### Table of Debye temperature, mean nearest-neighbour distance and elastic constant C13 for crystals that contain zinc

Using UPET, I obtained the Debye temperature, mean nearest-neighbour distance and elastic constant C13 of 8 crystals that contain zinc at the PET-OMAD-S+D3(BJ) level. These calculated values are listed in the table.

\begin{tabular}{lrrrr}
\hline
crystal & structure & elastic Debye temperature (K) & mean nearest-neighbour distance (Å) & C13 (GPa) \\
\hline
ZnSiN2 & P3m1 & 670.43 & 1.77 & 98.67 \\
Zn2BeSeS2 & I-4m2 & 369.74 & 2.23 & 65.56 \\
Zn2SiGeP4 & I-4 & 446.67 & 2.27 & 68.75 \\
Zn6TeSe3S2 & P3m1 & 276.73 & 2.37 & 42.03 \\
MgZnSe2 & P6\_3mc & 237.64 & 2.45 & 39.27 \\
ZnCdSe2 & P3m1 & 209.04 & 2.47 & 43.40 \\
Zn5CdTe3Se3 & P3m1 & 217.47 & 2.49 & 36.32 \\
ZnCdTe2 & P3m1 & 185.31 & 2.65 & 30.58 \\
\hline
\end{tabular}

- I find the highest elastic constant C13 for ZnSiN2 (98.67 GPa) and the lowest elastic constant C13 for ZnCdTe2 (30.58 GPa).
- The elastic constant C13 and the mean nearest-neighbour distance broadly run against each other in this table. A higher elastic constant C13 usually comes with a smaller mean nearest-neighbour distance.
- An exception is Zn2SiGeP4: its elastic constant C13 of 68.75 GPa is higher than that of Zn2BeSeS2 (65.56 GPa), but its mean nearest-neighbour distance is larger, 2.27 Å compared with 2.23 Å.